Below are the effective hole mass, lattice parameter b, density and lattice parameter a of 16 crystals of space group Pm that contain sulfur. Each value comes from an r2SCAN+D3(BJ) calculation carried out in GPAW 26.7.0.

| crystal | hole mass (mₑ) | b (Å) | density (g/cm³) | a (Å) |
|---|---|---|---|---|
| In8Te3Se3S2 | 0.228 | 4.093 | 5.4 | 7.06 |
| Hf2Se3S | 0.292 | 3.719 | 7.1 | 6.12 |
| Ga8Te3Se3S2 | 0.336 | 3.843 | 5.0 | 6.63 |
| Al8Te3Se3S2 | 0.340 | 3.831 | 3.5 | 6.62 |
| Al5Ga3Te3Se3S2 | 0.345 | 3.829 | 4.1 | 6.63 |
| Al7GaTe3Se3S2 | 0.350 | 3.828 | 3.7 | 6.62 |
| GaIn3S4 | 0.367 | 3.787 | 4.5 | 6.58 |
| Al2Ga6Te3Se3S2 | 0.373 | 3.839 | 4.6 | 6.63 |
| GeSnSe3S | 0.542 | 3.667 | 5.4 | 6.08 |
| GeSnSe2S2 | 0.564 | 3.620 | 5.0 | 6.02 |
| ZrSeS2 | 0.609 | 3.675 | 4.4 | 5.24 |
| W4Se3S5 | 0.717 | 3.216 | 8.3 | 5.56 |
| Mo2SeS3 | 0.765 | 3.204 | 5.5 | 5.55 |
| W4TeSe3S4 | 0.787 | 3.257 | 8.6 | 5.63 |
| W2Mo2TeSe3S4 | 0.843 | 3.256 | 7.4 | 5.63 |
| W3MoTe4S4 | 1.085 | 3.336 | 8.0 | 5.91 |

The lattice parameter b and the effective hole mass largely run against each other: a larger lattice parameter b usually comes with a smaller effective hole mass. Not every pair fits, however. Compared with Hf2Se3S, Al2Ga6Te3Se3S2 has the larger lattice parameter b, 3.839 Å against 3.719 Å, and still its effective hole mass of 0.373 mₑ is larger than the 0.292 mₑ of Hf2Se3S. W3MoTe4S4 and W4Se3S5 likewise break the trend: W3MoTe4S4 has the larger lattice parameter b (3.336 Å against 3.216 Å), yet its effective hole mass of 1.085 mₑ is larger than the 0.717 mₑ found for W4Se3S5. Of the crystals in the table, W3MoTe4S4 has the largest effective hole mass, at 1.085 mₑ, while In8Te3Se3S2 has the smallest, at 0.228 mₑ. The series Al8Te3Se3S2 0.340 mₑ, Ga8Te3Se3S2 0.336 mₑ, In8Te3Se3S2 0.228 mₑ changes only one element, each time for the next one down the group, and the effective hole mass drops with every step.